We calculated the Poisson's ratio and isotopically pure lattice thermal conductivity at 300 K of 6 crystals that contain sulfur with PET-OMat-S, using UPET 0.3.1. The table shows the results.

```
crystal	Poisson's ratio	lattice thermal conductivity at 300 K, single isotopes (W/(m K))
Li8Se3S (Pm-3m)	0.20	5.96
Cd2SeS (P3m1)	0.35	9.67
Li8SeS3 (Pm-3m)	0.19	6.55
BaS (rock salt)	0.26	6.44
Al2S3 (R-3c)	0.27	9.14
ZnCdSeS (P3m1)	0.32	9.95
```

As a tendency, the isotopically pure lattice thermal conductivity at 300 K increases with the Poisson's ratio, so crystals with a higher Poisson's ratio mostly show a higher isotopically pure lattice thermal conductivity at 300 K. Li8Se3S goes against this tendency: its Poisson's ratio is higher than that of Li8SeS3 (0.20 against 0.19), yet its isotopically pure lattice thermal conductivity at 300 K is lower (5.96 W/(m K) against 6.55 W/(m K)).